## Computed densities of states near the Fermi level for crystals of space group I4/mmm

In VASP 6.6.1, with HSE06, the densities of states near the Fermi level were calculated for 9 crystals of space group I4/mmm, and the table reports the results. Relaxation of the crystal structures had been done beforehand with r2SCAN. The column of mean atomic mass needs no calculation, since it follows from the formula.

| crystal | mean atomic mass (u) | DOS within 0.2 eV of the Fermi level (states/eV per atom) |
|---|---|---|
| Ba2IrO4 | 76 | 0.350 |
| Ta2Cu3 | 111 | 0.629 |
| BaRh2B2 | 73 | 0.152 |
| Ta2Ag3 | 137 | 0.491 |
| P2SeO2 | 35 | 0.057 |
| ZrTi2N3 | 38 | 0.285 |
| Ta3NbRu4 | 130 | 0.582 |
| NbAl3 | 43 | 0.086 |
| V2Al | 43 | 0.485 |

The highest density of states near the Fermi level in the table belongs to Ta2Cu3 (0.629 states/eV per atom), the lowest to P2SeO2 (0.057 states/eV per atom). In general, a higher density of states near the Fermi level goes with a higher mean atomic mass in this table. With a density of states near the Fermi level of 0.629 states/eV per atom, Ta2Cu3 exceeds Ta2Ag3 (0.491 states/eV per atom) in this respect, yet the mean atomic mass of Ta2Cu3, 111 u, is lower than that of Ta2Ag3, 137 u. Although the density of states near the Fermi level of Ta2Ag3 (0.491 states/eV per atom) is close to that of V2Al (0.485 states/eV per atom), the mean atomic masses are clearly apart, 137 u and 43 u. The 3 crystals that contain tantalum have a mean density of states near the Fermi level of 0.567 states/eV per atom, the others one of 0.236 states/eV per atom.